**Work function and density of states near the Fermi level of films that contain cobalt**

We calculated work function and density of states near the Fermi level for 7 films that contain cobalt. All values come from LDA calculations carried out in GPAW 26.7.0. The geometries of the crystals come from an earlier relaxation with r2SCAN.

```
crystal,crystal structure,film,work function (eV),DOS within 0.2 eV of the Fermi level (states/eV per atom)
LiCoAs(001),P4/nmm,18.2 Å,3.1,0.823
TiTaAl3Co(010),Amm2,7.3 Å,4.3,0.726
CoWP(001),Pnma,6.7 Å,4.6,0.632
TiCoSi4(010),Amm2,3.5 Å,4.8,0.758
CoNiB2(001),P2_1/m,16.0 Å,5.0,0.486
CoNi2Si6(100),I4/mmm,7.6 Å,5.1,0.258
CoP(100),Pnma,10.0 Å,5.3,0.564
```

Among these crystals, CoP(100) has the largest work function, 5.3 eV, and LiCoAs(001) has the smallest, 3.1 eV. In most pairs of crystals, the one with the higher density of states near the Fermi level has the smaller work function. A departure from this pattern is seen for TiCoSi4(010) and TiTaAl3Co(010). Their densities of states near the Fermi level are 0.758 states/eV per atom and 0.726 states/eV per atom, so TiCoSi4(010) has the higher density of states near the Fermi level, but the work functions are 4.8 eV and 4.3 eV, so the work function of TiCoSi4(010) is larger.